For each of 19 selenium vacancies, maximum shift of a host atom, gap between filled and empty levels and outward shift of the neighbours are given. These were obtained with PBE, run in the unnamed plane-wave code.

\begin{tabular}{lrrrrr}
\hline
crystal & crystal structure & defect & max. shift of a host atom (Å) & gap between filled and empty levels (eV) & mean outward shift of neighbours (Å) \\
\hline
As2Se3 & – & Se vacancy (site 2 of 3), sheet, cell of 29 atoms & 0.12 & 0.32 & -0.01 \\
MgZnSeS & P3m1 & Se vacancy (next to 4 Mg), cell of 47 atoms & 0.29 & 1.23 & -0.28 \\
LiSbSe2 & P2\_1/m & Se vacancy (1-fold site), cell of 31 atoms & 0.31 & 0.00 & -0.25 \\
SnSeS & – & Se vacancy, sheet, cell of 35 atoms & 0.36 & 0.00 & 0.32 \\
ZrSnSe4 & – & Se vacancy (next to 2 Sn and 1 Zr), sheet, cell of 35 atoms & 0.42 & 0.00 & 0.34 \\
Mg4TeSe3 & R3m & Se vacancy (site 1 of 3), −3\% biaxial strain in the (0001) plane, cell of 31 atoms & 0.42 & 1.18 & -0.24 \\
ZrTiTe2Se2 & – & Se vacancy (next to 1 Ti and 2 Zr), sheet, cell of 35 atoms & 0.46 & 0.00 & 0.45 \\
Mg2Cd2TeSe3 & P3m1 & Se vacancy (next to 4 Mg), cell of 31 atoms & 0.54 & 0.68 & -0.17 \\
Cd2SeS & P3m1 & Se vacancy, cell of 35 atoms & 0.66 & 1.23 & -0.26 \\
Cd4SeS3 & Pmm2 & Se vacancy, cell of 31 atoms & 0.72 & 1.18 & -0.17 \\
ZnCd5Se6 & R3 & Se vacancy (site 1 of 4), cell of 23 atoms & 0.73 & 1.10 & -0.27 \\
Cd3Hg2Se2S3 & R3m & Se vacancy (next to 4 Cd), cell of 39 atoms & 0.73 & 0.24 & -0.28 \\
MgZnSe2 & P3m1 & Se vacancy (next to 3 Mg and 1 Zn), cell of 35 atoms & 0.76 & 1.66 & -0.34 \\
Be3CdHgSe5 & Imm2 & Se vacancy (site 5 of 5), cell of 49 atoms & 0.79 & 1.25 & 0.57 \\
Cd3Te2Se & P3m1 & Se vacancy, cell of 23 atoms & 0.80 & 0.87 & -0.03 \\
MnSe & R-3m & Se vacancy, cell of 27 atoms & 0.82 & 0.47 & -0.32 \\
Cd6TeSe2S3 & Cm & Se vacancy (site 2 of 2), cell of 35 atoms & 0.86 & 0.96 & -0.23 \\
GaAuGeSe4 & I-4 & Se vacancy, cell of 34 atoms & 1.18 & 0.59 & 0.43 \\
Cd2Hg2SeS3 & R3m & Se vacancy, cell of 31 atoms & 1.80 & 0.47 & -0.25 \\
\hline
\end{tabular}

No clear relation between the maximum shift of a host atom and the gap between filled and empty levels is seen in this table. With almost equal maximum shift of a host atom, 0.72 Å for the Se vacancy in Cd4SeS3 and 0.73 Å for the Se vacancy in Cd3Hg2Se2S3, the two still differ clearly in gap between filled and empty levels (1.18 eV and 0.24 eV).